## Crystals that contain niobium: calculated density and mean nearest-neighbour distance

Using PBE as implemented in VASP, we computed the density and mean nearest-neighbour distance of 10 crystals that contain niobium. The table below summarizes these values.

\begin{tabular}{lrr}
\hline
crystal & density (g/cm³) & mean nearest-neighbour distance (Å) \\
\hline
Nb2C (Pbcn) & 7.8 & 2.18 \\
Zr2Nb3N5 (R-3m) & 7.8 & 2.23 \\
NbMo4 (I4/mmm) & 9.5 & 2.66 \\
Hf3TaNbMn (R3m) & 12.5 & 2.59 \\
Nb3Pb (Pm-3n) & 10.4 & 2.76 \\
HfNb2VC4 (R3m) & 8.7 & 2.21 \\
ZrHfNbN3 (P2\_1/m) & 9.7 & 2.22 \\
TaNbCu2O6 (R3) & 7.3 & 2.01 \\
Mg2NbO4 (Imma) & 4.2 & 2.01 \\
Nb2IrRuO8 (Cmmm) & 7.3 & 2.02 \\
\hline
\end{tabular}

In general, the density is higher where the mean nearest-neighbour distance is larger, although the trend is not strict. The trend does not hold for Zr2Nb3N5 and HfNb2VC4. Although the mean nearest-neighbour distance of Zr2Nb3N5, 2.23 Å, is larger than that of HfNb2VC4, 2.21 Å, its density is lower, at 7.8 g/cm³ against 8.7 g/cm³.

Volumes from PBE tend to be slightly larger than measured values, which makes the resulting densities slightly too low.